### Calculated mean nearest-neighbour distance and Debye temperature of crystals of space group F-43m

The table collects r2SCAN results from VASP for the mean nearest-neighbour distance and Debye temperature of 6 crystals of space group F-43m.

```
crystal     mean nearest-neighbour distance (Å)  elastic Debye temperature (K)
Mg4HfSiO8                                  1.87                          605.4
CsRbPtI6                                   3.00                          101.4
LaScAl4                                    2.94                          407.9
BaSrNbAlO6                                 2.12                          622.1
FeCoRuGe                                   2.53                          423.7
TiAlFeCo                                   2.50                          683.4
```

In most cases, the crystal with the larger mean nearest-neighbour distance has the lower Debye temperature. TiAlFeCo departs from this trend: its mean nearest-neighbour distance is larger than that of Mg4HfSiO8 (2.50 Å against 1.87 Å), yet its Debye temperature is higher (683.4 K against 605.4 K). Whether each of these crystals can actually be made lies outside what these calculations show, and some exist only on paper.